Crystals of space group Cm: Poisson's ratio and maximum zone-centre phonon frequency without LO shift

Calculations with LDA, performed in SIESTA, yield the Poisson's ratio and maximum zone-centre phonon frequency without LO shift of the 6 crystals of space group Cm listed below.

```
crystal      Poisson's ratio  max. phonon at Γ, no LO shift (cm⁻¹)
B2PN                  0.2718                                1095.7
TiSnSe3S              0.2976                                 324.7
AlB2PN2               0.2303                                1404.9
GaIn3Te2Se2           0.2722                                 250.1
ZnCd3Se4              0.3742                                 227.4
CdSn5O6               0.3150                                 550.6
```

With respect to the maximum zone-centre phonon frequency without LO shift, the extremes are AlB2PN2 at 1404.9 cm⁻¹ and ZnCd3Se4 at 227.4 cm⁻¹. A higher maximum zone-centre phonon frequency without LO shift goes, as a rule, with a lower Poisson's ratio. An exception is CdSn5O6 compared with GaIn3Te2Se2. Although CdSn5O6 has the higher maximum zone-centre phonon frequency without LO shift, 550.6 cm⁻¹ against 250.1 cm⁻¹, its Poisson's ratio of 0.3150 is higher than the 0.2722 of GaIn3Te2Se2. The 3 crystals that contain selenium have a mean maximum zone-centre phonon frequency without LO shift of 267.4 cm⁻¹. For the remaining crystals the mean is 1017.1 cm⁻¹.